Listed below are the electron–phonon coupling constant, Poisson's ratio and bulk modulus of 11 crystals of two elements. All values were calculated with PBEsol using the unnamed plane-wave code.

| crystal | structure | electron–phonon coupling λ | Poisson's ratio | bulk modulus (GPa) |
|---|---|---|---|---|
| TiAl | P4/mmm | 0.435 | 0.25 | 120.5 |
| Al6Ru | R-3 | 0.290 | 0.26 | 122.2 |
| Ta3In | P4/mmm | 0.304 | 0.30 | 169.4 |
| Ti3N2 | R-3m | 0.324 | 0.30 | 214.8 |
| AlNi | CsCl type | 0.264 | 0.30 | 173.4 |
| ScCu | CsCl type | 0.423 | 0.31 | 98.8 |
| Ta3Mo2 | R-3m | 0.320 | 0.33 | 237.1 |
| NiTe | NiAs type | 0.484 | 0.35 | 118.7 |
| TiAg3 | P4/mmm | 0.504 | 0.37 | 122.4 |
| Ta2Nb3 | R-3m | 0.954 | 0.38 | 192.5 |
| Nb2Si | CdI2 type | 0.493 | 0.38 | 161.8 |

The electron–phonon coupling constant ranges from 0.264 for AlNi to 0.954 for Ta2Nb3. The Poisson's ratio mostly increases along with the electron–phonon coupling constant. TiAl does not follow this tendency. Compared with Ta3In, it has the larger electron–phonon coupling constant (0.435 against 0.304), but the lower Poisson's ratio (0.25 against 0.30).